### Calculated Young's modulus and longitudinal speed of sound for crystals that contain lithium

The table below covers 9 crystals that contain lithium. The Young's modulus and longitudinal speed of sound in it were calculated with PET-MAD-S 1.6, using UPET 0.3.1. The mean atomic mass column is just worked out from the formula of each crystal.

| crystal | structure | Young's modulus (GPa) | mean atomic mass (u) | longitudinal speed of sound (km/s) |
|---|---|---|---|---|
| LiAsSe2 | P4/mmm | 79.33 | 60 | 4.507 |
| Li4Mg8GaAg3 | Pm-3m | 77.11 | 38 | 4.993 |
| Li3AgPd2H4 | Amm2 | 64.93 | 35 | 3.948 |
| Li2Ag3Au3 | P-6m2 | 58.43 | 116 | 3.107 |
| Li2In2Ag | R3m | 45.35 | 70 | 3.346 |
| Li4Ag2BiSb | P4/mmm | 44.53 | 72 | 3.062 |
| Li4Ag2BiSb | P4/nmm | 41.49 | 72 | 2.987 |
| Li3TlTe2Se | P4/mmm | 38.34 | 80 | 3.283 |
| Li4AgBr2Cl3 | Immm | 37.96 | 40 | 3.934 |

For longitudinal speed of sound, the two ends are Li4Mg8GaAg3 at 4.993 km/s and Li4Ag2BiSb (P4/nmm) at 2.987 km/s. There's a tendency here in the other direction. Where the longitudinal speed of sound is higher, the mean atomic mass is usually lower. If you compare Li2Ag3Au3 with Li4Ag2BiSb (P4/nmm), it goes against the trend. Li2Ag3Au3 has the higher longitudinal speed of sound (3.107 km/s against 2.987 km/s), and still its mean atomic mass (116 u) is higher than that of Li4Ag2BiSb (P4/nmm) (72 u). If you look at Li2Ag3Au3 and Li4Ag2BiSb (P4/mmm), the longitudinal speed of sound is close, 3.107 km/s versus 3.062 km/s, but the mean atomic mass is 116 u versus 72 u, which is a clear difference.

Some of these crystals exist only on paper, and calculations like these cannot tell us which of them can be made.